### Point defects in crystals that contain molybdenum: distance to the site's neighbours and change in volume per atom

The following distance to the site's neighbours and change in volume per atom values were obtained from LAMMPS calculations with EAM. The set comprised 10 point defects in crystals that contain molybdenum.

```
crystal  crystal structure                      defect  mean distance to neighbours (Å)  change in volume (%)
PtMo3                Pm-3n                    12.5% Au                            2.833                  0.40
WMo2             CdI2 type                    11.1% Zr                            2.775                  0.86
TaWMo2                P2/m                    12.5% Ti                            2.770                  0.23
WMo                   C2/m  Ta-doped, cell of 24 atoms                            2.743                  0.39
WMo3                  Cmmm                    8.33% Ta                            2.741                  0.73
W3Mo4                  R3m  Ta-doped, cell of 28 atoms                            2.739                  0.30
WMo4                  C2/m                    12.5% Ta                            2.738                  1.15
Mo                     bcc                     3.12% W                            2.733                  0.10
TaMo                  Cmmm                    12.5% Fe                            2.727                 −1.63
ZrMo2          cubic Laves                       25% W                            2.690                  0.87
```

WMo4 with 12.5% Ta came out with the largest change in volume per atom, 1.15 %. At the other end, TaMo with 12.5% Fe gave −1.63 %. The distance to the site's neighbours did not follow the change in volume per atom in any evident way. Of the entries, 6 contain tungsten. Their mean change in volume per atom was 0.61 %, against −0.06 % for the others.